Palladium-doped crystals, calculated substitution energy and density of states near the Fermi level

The substitution energy and density of states near the Fermi level below were calculated for 11 palladium-doped crystals with PBE, using Quantum ESPRESSO.

```json
[
  {"crystal": "AlNiCuRu", "crystal structure": "F-43m", "defect": "Pd-doped, cell of 32 atoms", "substitution energy (eV)": 0.134, "DOS within 0.4 eV of the Fermi level (states/eV per atom)": 1.017},
  {"crystal": "ZrCdCu2", "crystal structure": "Heusler", "defect": "Pd-doped, cell of 32 atoms", "substitution energy (eV)": -0.720, "DOS within 0.4 eV of the Fermi level (states/eV per atom)": 0.441},
  {"crystal": "NiRuSi4", "crystal structure": "P4/mmm", "defect": "Pd-doped, cell of 24 atoms", "substitution energy (eV)": 0.085, "DOS within 0.4 eV of the Fermi level (states/eV per atom)": 0.283},
  {"crystal": "Ni", "crystal structure": "fcc", "defect": "Pd-doped, cell of 27 atoms", "substitution energy (eV)": 0.253, "DOS within 0.4 eV of the Fermi level (states/eV per atom)": 1.516},
  {"crystal": "CoSi2", "crystal structure": "fluorite", "defect": "Pd-doped, cell of 24 atoms", "substitution energy (eV)": 0.681, "DOS within 0.4 eV of the Fermi level (states/eV per atom)": 0.320},
  {"crystal": "InAu", "crystal structure": "P4/mmm", "defect": "Pd-doped, cell of 32 atoms", "substitution energy (eV)": -0.412, "DOS within 0.4 eV of the Fermi level (states/eV per atom)": 0.327},
  {"crystal": "ZnPtSn2", "crystal structure": "P-3m1", "defect": "Pd-doped, cell of 36 atoms", "substitution energy (eV)": 0.203, "DOS within 0.4 eV of the Fermi level (states/eV per atom)": 0.427},
  {"crystal": "Ag", "crystal structure": "fcc", "defect": "Pd-doped, cell of 27 atoms", "substitution energy (eV)": -0.163, "DOS within 0.4 eV of the Fermi level (states/eV per atom)": 0.340},
  {"crystal": "Ni3Pt", "crystal structure": "Cu3Au type", "defect": "Pd-doped, cell of 32 atoms", "substitution energy (eV)": 0.363, "DOS within 0.4 eV of the Fermi level (states/eV per atom)": 1.498},
  {"crystal": "NiRu", "crystal structure": "R-3m", "defect": "Pd-doped, cell of 32 atoms", "substitution energy (eV)": 0.184, "DOS within 0.4 eV of the Fermi level (states/eV per atom)": 1.478},
  {"crystal": "NiPt4Si5", "crystal structure": "P3m1", "defect": "Pd-doped, cell of 30 atoms", "substitution energy (eV)": 0.458, "DOS within 0.4 eV of the Fermi level (states/eV per atom)": 0.365}
]
```

The density of states near the Fermi level does not follow the substitution energy in any clear way. Averaged over the 6 crystals that contain nickel, the density of states near the Fermi level is 1.026 states/eV per atom. Over the remaining crystals it is 0.371 states/eV per atom. The density of states near the Fermi level is highest for Pd-doped Ni, at 1.516 states/eV per atom, and lowest for Pd-doped NiRuSi4, at 0.283 states/eV per atom.